**Computed ionisation energy, minimum direct gap and electron affinity for films that contain oxygen**

The table below lists the ionisation energy, minimum direct gap and electron affinity of 7 films that contain oxygen, all calculated with revPBE in VASP 6.6.1. The atomic positions and cell shapes had already been relaxed with PBEsol before the present calculations.

```
crystal	crystal structure	film	ionisation energy (eV)	minimum direct gap (eV)	electron affinity (eV)
HfSiO4(010)	Cmmm	13.0 Å	7.065	1.583	5.482
HfSnO4(010)	P2_1/m	6.9 Å	6.638	2.911	3.765
GaInO3(0001)	R-3	18.8 Å	5.998	1.812	4.186
TiO2(010)	Pbcn	11.0 Å	6.967	2.712	4.265
YAlO3(100)	Pnma	8.0 Å	6.120	3.575	2.546
CaLi2SiO4(100)	I-42m	12.6 Å	6.732	4.085	2.647
LaTaO4(001)	P2_1/c	7.6 Å	5.538	4.142	1.432
```

The largest minimum direct gap in the table belongs to LaTaO4(001) (4.142 eV), the smallest to HfSiO4(010) (1.583 eV). The electron affinity and the minimum direct gap run roughly against each other: a larger electron affinity usually comes with a smaller minimum direct gap. TiO2(010) and GaInO3(0001) go against this trend. TiO2(010) has the larger electron affinity of the two (4.265 eV against 4.186 eV), yet its minimum direct gap, 2.712 eV, is larger than that of GaInO3(0001), 1.812 eV.